## Table of surface energy and electron affinity for films with (11-20) faces

This page collects surface energy and electron affinity for 14 films with (11-20) faces. All values come from PBE calculations in GPAW.

```
crystal          crystal structure    film  surface energy (J/m²)  electron affinity (eV)
WSiN2(11-20)                  P3m1   4.3 Å                    2.1                   4.131
TiSiC2(11-20)                 P3m1   4.9 Å                    2.0                   3.803
HfSiC2(11-20)                 P3m1   6.6 Å                    1.5                   2.834
ZnGeN2(11-20)                 P3m1   8.0 Å                    1.1                   5.135
Al2AsP(11-20)                  R3m   7.9 Å                    0.8                   4.268
ScAlAs2(11-20)                R-3m   3.8 Å                    0.6                   3.921
SrSnSe2(11-20)                R-3m   6.6 Å                    0.6                   3.501
MgSnAs2(11-20)                 R3m   8.7 Å                    0.5                   4.517
MgCdS2(11-20)                 P3m1   8.2 Å                    0.4                   3.868
TlBiSe2(11-20)                R-3m  10.8 Å                    0.4                   4.326
Ge4SnC(11-20)                 P3m1   7.8 Å                    0.3                   4.225
AlGaBiAs(11-20)                R3m   4.3 Å                    0.3                   3.615
CdHgSeS(11-20)                P3m1   4.3 Å                    0.2                   3.824
CrCuAsBr(11-20)                R3m   3.7 Å                    0.1                   5.080
```

For electron affinity, the values run between 2.834 eV for HfSiC2(11-20) and 5.135 eV for ZnGeN2(11-20). The electron affinity does not follow the surface energy in any clear way here. A mean electron affinity of 3.589 eV holds for the 3 crystals that contain silicon, against 4.207 eV for the remaining ones.